# Crystals that contain copper, with calculated maximum atomic spin moment and band gap

This entry gives maximum atomic spin moment and band gap for 6 crystals that contain copper. The values come from LDA+U calculations in VASP 6.6.1. Structures were relaxed with PBE before these calculations. The mean atomic mass is not a calculated result. It follows from the formula.

| crystal | max. spin moment of an atom (μB) | mean atomic mass (u) | band gap (eV) |
|---|---|---|---|
| Hf2FeCuO6 (R3) | 4.315 | 57.2 | 1.21 |
| BaCu3Ru4O12 (Im-3) | 0.342 | 46.2 | 0.00 |
| SrCu3Ru4O12 (Im-3) | 0.322 | 43.7 | 0.00 |
| CaCu3Ru4O12 (Im-3) | 0.305 | 41.3 | 0.00 |
| Zr2FeCuO6 (R3) | 4.311 | 39.8 | 1.30 |
| MgMn3Cu2O8 (R-3m) | 3.244 | 31.7 | 0.20 |

Band gap and maximum atomic spin moment tend to rise together. Where the band gap is larger, the maximum atomic spin moment is mostly larger. Compare Zr2FeCuO6 with Hf2FeCuO6. Zr2FeCuO6 has the larger band gap (1.30 eV against 1.21 eV), but its maximum atomic spin moment is smaller (4.311 μB against 4.315 μB). For CaCu3Ru4O12 0.305 μB, SrCu3Ru4O12 0.322 μB, BaCu3Ru4O12 0.342 μB, only one element differs, going down its group. Each step raises the maximum atomic spin moment. The mean maximum atomic spin moment is 0.323 μB over the 3 crystals that contain ruthenium. Over the others it is 3.957 μB. These calculations do not show whether all of these crystals can be made. Some exist only on paper.